**Films that contain hafnium, calculated mean nearest-neighbour distance and surface energy**

The table lists the mean nearest-neighbour distance and surface energy of 17 films that contain hafnium. All values were calculated with PBE in the unnamed code.

| crystal | crystal structure | film | mean nearest-neighbour distance (Å) | surface energy (J/m²) |
|---|---|---|---|---|
| Zr3HfO8(001) | Immm | 6.9 Å | 2.006 | 0.7 |
| Sr2HfRuO6(100) | I4/m | 5.7 Å | 2.042 | 1.1 |
| HfAl(11-20) | WC type | 7.7 Å | 2.849 | 1.4 |
| HfTi5N6(100) | C2/m | 12.9 Å | 2.093 | 1.5 |
| HfNi4As2(001) | P4_2/mnm | 5.6 Å | 2.386 | 1.6 |
| HfWO4(100) | Pmn2_1 | 4.6 Å | 1.962 | 1.6 |
| Hf3TiC2N2(110) | P4mm | 4.5 Å | 2.154 | 1.6 |
| HfAl2(10-10) | P6_3/mmc | 13.6 Å | 2.736 | 1.7 |
| HfTiNi2Sn2(110) | Pmn2_1 | 3.8 Å | 2.424 | 1.7 |
| HfC(001) | rock salt | 9.3 Å | 2.276 | 1.7 |
| HfTiSi4(010) | Amm2 | 3.6 Å | 2.436 | 1.9 |
| HfTi2(100) | C2/m | 21.2 Å | 2.885 | 2.1 |
| HfCoNiSi2(100) | I-4m2 | 3.7 Å | 2.260 | 2.1 |
| ZrHfN(100) | Pmn2_1 | 4.9 Å | 2.120 | 2.2 |
| Hf3Ti2N5(100) | C2/m | 4.5 Å | 2.012 | 2.4 |
| HfWN2(11-20) | P-6m2 | 4.4 Å | 2.100 | 2.5 |
| ZrHfCN(11-20) | R3m | 4.9 Å | 2.202 | 3.2 |

In this set, the mean nearest-neighbour distance does not follow the surface energy. The mean nearest-neighbour distance spans from 1.962 Å for HfWO4(100) to 2.885 Å for HfTi2(100).